Calculated band gap, volume per atom, density and formation energy for crystals of space group I-4 that contain sulfur

The table below covers 9 crystals of space group I-4 that contain sulfur and gives the band gap, volume per atom, density and formation energy of each. r2SCAN calculations in VASP supply every value. Some of these crystals exist only on paper, and the calculations do not show whether all of them can be made.

| crystal | band gap (eV) | volume per atom (Å³) | density (g/cm³) | formation energy (eV/atom) |
|---|---|---|---|---|
| ZnAl2S4 | 3.68 | 20.78 | 2.8 | −1.2122 |
| Sc2CuAgS4 | 1.53 | 22.43 | 3.6 | −1.3208 |
| MgCu4S5 | 0.00 | 18.26 | 4.0 | −0.5071 |
| ZnIn2S4 | 2.10 | 24.16 | 4.2 | −0.8206 |
| ZnCuAgSiS4 | 1.56 | 19.27 | 4.2 | −0.6233 |
| ZrHfTiSiS8 | 0.82 | 19.30 | 4.3 | −1.2752 |
| ZnCu2PbS4 | 0.00 | 20.63 | 5.3 | −0.4832 |
| CuAgHgGeS4 | 0.27 | 21.42 | 5.6 | −0.3373 |
| ZnAu2SnS4 | 0.00 | 22.54 | 6.5 | −0.3227 |

As a rule, though not without exceptions, the band gap is smaller where the formation energy is higher. Compare ZnAl2S4 with Sc2CuAgS4: ZnAl2S4 has a higher formation energy (−1.2122 eV/atom against −1.3208 eV/atom), and still its band gap is larger (3.68 eV against 1.53 eV). The formation energy of ZnIn2S4 (−0.8206 eV/atom) is higher than that of ZrHfTiSiS8 (−1.2752 eV/atom), and still the band gap of ZnIn2S4, 2.10 eV, is larger than the 0.82 eV of ZrHfTiSiS8. This pair also runs against the tendency.